# Films that contain indium and their density of states near the Fermi level and work function

Below are 11 films that contain indium. Their density of states near the Fermi level and work function were calculated with PBE. The program was VASP 6.6.1. Before these calculations, all structures were relaxed with PBEsol.

```
crystal            crystal structure                     film  DOS within 0.2 eV of the Fermi level (states/eV per atom)  work function (eV)
In3Bi2Sb(100)                      –   8 Å, Bi at the surface                                                      0.512                 4.3
Al2InAsN2(11-20)                P3m1                    8.7 Å                                                      0.064                 4.3
Ba5Mg3In2Ge5(100)                  –  12 Å, In at the surface                                                      0.372                 3.2
In3Sn2(001)                        –  11 Å, Sn at the surface                                                      0.495                 4.1
In2BAsP2(100)                  I-4m2                    5.7 Å                                                      0.167                 4.8
InAuPdSn(11-20)                 P3m1                    6.3 Å                                                      0.516                 4.4
Ga2In3N5(110)                      –   8 Å, Ga at the surface                                                      0.275                 5.2
GaIn(110)                  CsCl type                    7.5 Å                                                      0.469                 4.0
In4Sn(001)                         –  13 Å, Sn at the surface                                                      0.354                 3.9
InPb4Te5(100)                 I4/mmm                    9.0 Å                                                      0.118                 4.0
In2SbN(11-20)                    R3m                    5.8 Å                                                      0.222                 4.4
```

For these crystals, knowing the density of states near the Fermi level does not help to guess the work function. Split the table into two groups. The 3 crystals that contain nitrogen have a mean work function of 4.6 eV. The rest have a mean of 4.1 eV. The work function ranges from 3.2 eV for Ba5Mg3In2Ge5(100) to 5.2 eV for Ga2In3N5(110).